I used CP2K 2026.2 with PBE+D4 to calculate the formation energy and mean nearest-neighbour distance for 11 crystals that contain chlorine. The table gives the values I obtained. The mean atomic mass follows from the formula of each crystal and was not obtained from the calculations.

```
crystal                formation energy (eV/atom)  mean nearest-neighbour distance (Å)  mean atomic mass (u)
KCl (CsCl type)                            -2.051                                3.284                  37.3
Rb2CaH2Cl2 (P4/mmm)                        -1.340                                2.703                  40.6
Cu2NCl (C2)                                 0.244                                2.054                  44.1
LiAgCl3 (R3c)                              -1.043                                2.512                  44.2
Ca4Cd4AsP3Cl4 (P-6m2)                      -1.092                                2.663                  57.5
BaSr2Cl6 (P-6)                             -2.724                                3.057                  58.4
LaSbN2Cl2 (Pmm2)                           -0.681                                2.405                  59.9
Ba2SrCl6 (P-62m)                           -2.755                                3.115                  63.9
Cs3Sb2Cl9 (P-3m1)                          -1.568                                2.869                  68.7
CuBiCl4 (C2/m)                             -0.790                                2.619                  69.1
AuBiCl4 (C2/m)                             -0.661                                2.695                  91.3
```

There is a rough trend in the table. The crystals with a larger mean nearest-neighbour distance usually have a lower formation energy. An example that breaks the pattern is AuBiCl4 compared with LiAgCl3. Its mean nearest-neighbour distance (2.695 Å) is larger than that of LiAgCl3 (2.512 Å), and still its formation energy (-0.661 eV/atom) is higher than the -1.043 eV/atom of LiAgCl3. At the top of the range for mean nearest-neighbour distance is KCl with 3.284 Å, and at the bottom is Cu2NCl with 2.054 Å.

Calculations like these do not show whether all of these crystals can actually be made, and some of them exist only on paper.